For this sheet I ran LDA calculations in VASP on 16 films that contain titanium. The table gives the resulting work function and density of states near the Fermi level. All structures were first relaxed with r2SCAN, and I used them as they were.

```json
[
  {"crystal": "TiTaAl2C4(010)", "crystal structure": "C2/m", "film": "4.6 Å", "work function (eV)": 4.80, "DOS within 0.2 eV of the Fermi level (states/eV per atom)": 0.512},
  {"crystal": "Ti4Al3(0001)", "crystal structure": "P6_3/m", "film": "11.2 Å", "work function (eV)": 4.49, "DOS within 0.2 eV of the Fermi level (states/eV per atom)": 1.056},
  {"crystal": "TiMoN2(10-10)", "crystal structure": "P-3m1", "film": "4.9 Å", "work function (eV)": 4.64, "DOS within 0.2 eV of the Fermi level (states/eV per atom)": 0.553},
  {"crystal": "TiAlCoRu(110)", "crystal structure": "F-43m", "film": "8.3 Å", "work function (eV)": 4.77, "DOS within 0.2 eV of the Fermi level (states/eV per atom)": 0.571},
  {"crystal": "TiNbN2(001)", "crystal structure": "I4_1/amd", "film": "8.6 Å", "work function (eV)": 3.32, "DOS within 0.2 eV of the Fermi level (states/eV per atom)": 0.478},
  {"crystal": "TiNbC2(11-20)", "crystal structure": "R-3m", "film": "9.3 Å", "work function (eV)": 4.18, "DOS within 0.2 eV of the Fermi level (states/eV per atom)": 0.381},
  {"crystal": "TiSiGe(001)", "crystal structure": "P2/c", "film": "4.2 Å", "work function (eV)": 4.15, "DOS within 0.2 eV of the Fermi level (states/eV per atom)": 0.581},
  {"crystal": "TiTa2Si3Ge3(001)", "crystal structure": "C2", "film": "6.7 Å", "work function (eV)": 4.57, "DOS within 0.2 eV of the Fermi level (states/eV per atom)": 0.935},
  {"crystal": "Ti3MoN2(010)", "crystal structure": "Imm2", "film": "8.3 Å", "work function (eV)": 3.83, "DOS within 0.2 eV of the Fermi level (states/eV per atom)": 0.905},
  {"crystal": "Ti2SiGe(100)", "crystal structure": "Pmn2_1", "film": "9.2 Å", "work function (eV)": 4.17, "DOS within 0.2 eV of the Fermi level (states/eV per atom)": 0.631},
  {"crystal": "TiSi(001)", "crystal structure": "Pnma", "film": "7.4 Å", "work function (eV)": 4.28, "DOS within 0.2 eV of the Fermi level (states/eV per atom)": 1.104},
  {"crystal": "Hf2TiC3(10-10)", "crystal structure": "P-3m1", "film": "5.5 Å", "work function (eV)": 4.04, "DOS within 0.2 eV of the Fermi level (states/eV per atom)": 0.526},
  {"crystal": "TiGe2(010)", "crystal structure": "Fddd", "film": "8.5 Å", "work function (eV)": 4.67, "DOS within 0.2 eV of the Fermi level (states/eV per atom)": 0.545},
  {"crystal": "TiSi2(110)", "crystal structure": "Fddd", "film": "8.2 Å", "work function (eV)": 4.24, "DOS within 0.2 eV of the Fermi level (states/eV per atom)": 0.603},
  {"crystal": "Ti2MoSi6(001)", "crystal structure": "C222", "film": "6.5 Å", "work function (eV)": 3.92, "DOS within 0.2 eV of the Fermi level (states/eV per atom)": 0.896},
  {"crystal": "TiMoC2(11-20)", "crystal structure": "R-3m", "film": "9.1 Å", "work function (eV)": 4.35, "DOS within 0.2 eV of the Fermi level (states/eV per atom)": 0.455}
]
```

In this table I find no clear relation between the work function and the density of states near the Fermi level. I find the highest density of states near the Fermi level for TiSi(001) (1.104 states/eV per atom) and the lowest for TiNbC2(11-20) (0.381 states/eV per atom). For TiSi(001) the work function is 4.28 eV, for TiSi2(110) it is 4.24 eV, nearly the same value. The density of states near the Fermi level, in contrast, is 1.104 states/eV per atom for TiSi(001) and 0.603 states/eV per atom for TiSi2(110).